The table lists the bulk modulus, density and density of states near the Fermi level of 15 crystals that contain titanium, as calculated with PBEsol in the unnamed code. It should be kept in mind that the mean atomic mass is given by the formula alone.

| crystal | structure | mean atomic mass (u) | bulk modulus (GPa) | density (g/cm³) | DOS within 0.2 eV of the Fermi level (states/eV per atom) |
|---|---|---|---|---|---|
| TiP | rock salt | 39 | 148.2 | 4.370 | 0.622 |
| TiNb2CN2 | P3m1 | 46 | 311.1 | 7.349 | 0.429 |
| ZrTiSi2 | Pmn2_1 | 49 | 153.2 | 5.095 | 0.291 |
| TiWO4 | Imm2 | 49 | 87.8 | 5.101 | 0.292 |
| Ti2RuSi2 | P4/mbm | 51 | 185.9 | 5.882 | 0.646 |
| TiAl2NiCu4 | Pmmm | 52 | 149.6 | 6.847 | 0.600 |
| ZrHfTi2N4 | Pmmm | 53 | 280.2 | 8.262 | 0.399 |
| HfTiAl4 | F-43m | 56 | 121.0 | 5.661 | 0.392 |
| ZrTiSi | P-62m | 56 | 146.5 | 5.391 | 0.672 |
| TiAlCuRh | P4mm | 60 | 169.4 | 7.343 | 0.752 |
| Ti2VGe6 | C222 | 65 | 134.9 | 7.151 | 0.396 |
| Ti2TaWN2 | P4mm | 81 | 238.7 | 11.243 | 0.808 |
| TiRu2Mo | P4/mmm | 86 | 267.1 | 10.076 | 0.731 |
| Ti3In3Ir2 | P-62m | 109 | 152.6 | 10.471 | 0.454 |
| TiTaIr2 | P4/mmm | 153 | 275.9 | 16.872 | 0.657 |

The lowest bulk modulus was calculated for TiWO4 and the highest for TiNb2CN2, with values of 87.8 GPa and 311.1 GPa respectively. A tendency is seen for the bulk modulus to rise with the density: a higher density mostly goes with a higher bulk modulus. An exception is found in Ti2VGe6 and ZrTiSi2: the density of Ti2VGe6 is higher (7.151 g/cm³ against 5.095 g/cm³), yet its bulk modulus is lower (134.9 GPa against 153.2 GPa). A deviation of the same kind is observed for Ti2TaWN2 relative to TiNb2CN2. The density of Ti2TaWN2 is higher, at 11.243 g/cm³ against 7.349 g/cm³, but a lower bulk modulus is obtained for it (238.7 GPa against 311.1 GPa). The density of TiNb2CN2, 7.349 g/cm³, is close to that of TiAlCuRh, 7.343 g/cm³. The bulk modulus, however, is 311.1 GPa for TiNb2CN2 and 169.4 GPa for TiAlCuRh. A mean bulk modulus of 276.7 GPa is found for the 3 crystals that contain nitrogen, compared with 166.0 GPa for the rest.